This table holds density and volume per atom of 8 crystals of space group Pm. None of it is measured. I calculated everything with MACE-MPA-0 in MACE 0.3.16. I took the mean atomic mass from the formula, not from the calculations.

| crystal | density (g/cm³) | volume per atom (Å³) | mean atomic mass (u) |
|---|---|---|---|
| CoNiSi4Ge2 | 5.124 | 15.200 | 47 |
| Zr3HfS8 | 4.712 | 20.813 | 59 |
| MgCu7O8 | 5.310 | 11.671 | 37 |
| MnCo2Pd5 | 10.161 | 14.400 | 88 |
| Ni7PdSi4Ge4 | 7.215 | 13.236 | 58 |
| Be2AlGa3O8 | 3.987 | 11.368 | 27 |
| Mg2In2HgSi | 6.106 | 22.977 | 84 |
| Mg3CdHg4O8 | 7.397 | 15.653 | 70 |

The volume per atom is largest for Mg2In2HgSi, with 22.977 Å³, and smallest for Be2AlGa3O8, with 11.368 Å³. A higher mean atomic mass tends to go with a larger volume per atom, though not in every case. One exception: MnCo2Pd5 has a higher mean atomic mass than Zr3HfS8, 88 u against 59 u, but its volume per atom is smaller, 14.400 Å³ against 20.813 Å³. I cannot tell from these calculations whether every crystal here can be made. Some of them exist only on paper.